The table gives the density and mean nearest-neighbour distance calculated for 10 crystals of space group R-3 that contain selenium. The calculations were performed with SIESTA at the LDA level. Do not count the mean atomic mass among the results. You can work it out from the formula.

\begin{tabular}{lrrr}
\hline
crystal & mean atomic mass (u) & density (g/cm³) & mean nearest-neighbour distance (Å) \\
\hline
Ni2PtSe6 & 87.4 & 7.92 & 2.4011 \\
IrRu3Se8 & 93.9 & 8.91 & 2.4548 \\
Ir3RuSe8 & 109.1 & 10.12 & 2.4642 \\
TiW2Se6 & 98.8 & 8.33 & 2.5263 \\
TiNb2Se6 & 78.6 & 6.35 & 2.5553 \\
MoSn2Se6 & 89.7 & 6.31 & 2.5835 \\
Zr2TiSe6 & 78.2 & 5.75 & 2.5859 \\
TiSn2Se6 & 84.3 & 5.96 & 2.6041 \\
MgHfSe3 & 87.9 & 6.35 & 2.6120 \\
MgSnSe3 & 76.0 & 5.20 & 2.6440 \\
\hline
\end{tabular}

Start with the extremes. MgSnSe3 has the largest mean nearest-neighbour distance in the table, at 2.6440 Å. Ni2PtSe6 has the smallest, at 2.4011 Å. Now compare density and mean nearest-neighbour distance. Crystals with a higher density mostly have a smaller mean nearest-neighbour distance. This is a tendency, not a strict rule. The trend does not hold for every pair. Compare Ir3RuSe8 with Ni2PtSe6. The density of Ir3RuSe8 is 10.12 g/cm³, that of Ni2PtSe6 is 7.92 g/cm³. But the mean nearest-neighbour distance of Ir3RuSe8 is larger, at 2.4642 Å against 2.4011 Å. Another exception is MgHfSe3 compared with Zr2TiSe6. The density of MgHfSe3 is higher (6.35 g/cm³ vs. 5.75 g/cm³). Its mean nearest-neighbour distance, however, is larger (2.6120 Å vs. 2.5859 Å).